The calculated bulk modulus, volume per atom and elastic constant C11 of a set of crystals that contain selenium

The table brings together 14 crystals that contain selenium and their bulk modulus, volume per atom and elastic constant C11, every figure the result of a calculation with rVV10, run in the unnamed code.

| crystal | bulk modulus (GPa) | volume per atom (Å³) | C11 (GPa) |
|---|---|---|---|
| In2SeS (R3m) | 29.95 | 28.9 | 65.92 |
| GaInSe2 (P6_3mc) | 29.03 | 28.2 | 67.84 |
| GaInSe2 (R3m) | 29.39 | 28.0 | 69.95 |
| Sc2TeSe2 (R-3m) | 35.02 | 26.9 | 86.81 |
| ZrSn3Se8 (P-3m1) | 34.44 | 26.8 | 96.21 |
| Al4TeSeS2 (P3m1) | 31.93 | 25.4 | 90.76 |
| Mo2Te3Se (P3m1) | 42.41 | 25.2 | 123.72 |
| Sc2Ge2Se5 (P-3m1) | 42.39 | 24.4 | 94.02 |
| GeSe2 (CdI2 type) | 35.95 | 23.5 | 93.12 |
| La2SeCl2F2 (R-3m) | 44.28 | 22.9 | 126.69 |
| TaSe2 (CdI2 type) | 42.99 | 22.8 | 127.53 |
| SiSe2 (CdI2 type) | 39.67 | 22.3 | 141.89 |
| TiMo3Se8 (P-6m2) | 47.69 | 21.7 | 146.85 |
| WMoSe4 (P-3m1) | 50.62 | 21.4 | 168.65 |

WMoSe4 has the highest elastic constant C11 in the table, 168.65 GPa, and In2SeS the lowest elastic constant C11, 65.92 GPa. As a loose trend, the volume per atom is smaller in those crystals whose elastic constant C11 is higher. The trend is not without exceptions. The elastic constant C11 of ZrSn3Se8 is higher than that of GeSe2, 96.21 GPa compared with 93.12 GPa, but the volume per atom of ZrSn3Se8 is larger: 26.8 Å³ against 23.5 Å³. A mean elastic constant C11 of 146.41 GPa for the 3 crystals that contain molybdenum compares with 96.43 GPa for all the others.